Listed here are transverse speed of sound, shear modulus and density of states near the Fermi level for 10 crystals that contain sulfur. The values were obtained from calculations with PBEsol in VASP.

```
crystal   structure  transverse speed of sound (km/s)  shear modulus (GPa)  DOS within 0.2 eV of the Fermi level (states/eV per atom)
Hg2TeS          R3m                              1.30                 13.2                                                       0.09
TiS         WC type                              4.92                112.2                                                       0.19
CdSnS2       P4/mmm                              2.33                 30.9                                                       0.19
Zn3TeSeS       P3m1                              2.31                 27.9                                                       0.23
Ni3S2           R32                              3.16                 62.0                                                       0.38
Pt2SeS       P4/mmm                              1.65                 34.2                                                       0.49
Mn4Se3S       P-43m                              1.76                 13.3                                                       0.55
Nb2SN      P6_3/mmc                              2.25                 37.0                                                       0.68
CoS       rock salt                              2.67                 44.5                                                       1.16
CeS       rock salt                              2.91                 55.2                                                       2.61
```

In general, the transverse speed of sound is higher where the shear modulus is higher. One exception is given by Pt2SeS and Zn3TeSeS, with values of shear modulus of 34.2 GPa and 27.9 GPa and values of transverse speed of sound of 1.65 km/s and 2.31 km/s. Here the crystal with the higher shear modulus, Pt2SeS, has the lower transverse speed of sound. Another exception is found for Nb2SN and CdSnS2. Although Nb2SN has the higher shear modulus (37.0 GPa against 30.9 GPa), its transverse speed of sound of 2.25 km/s is lower than that of CdSnS2 (2.33 km/s). At the top of the range in shear modulus stands TiS with 112.2 GPa. At the bottom stands Hg2TeS with 13.2 GPa.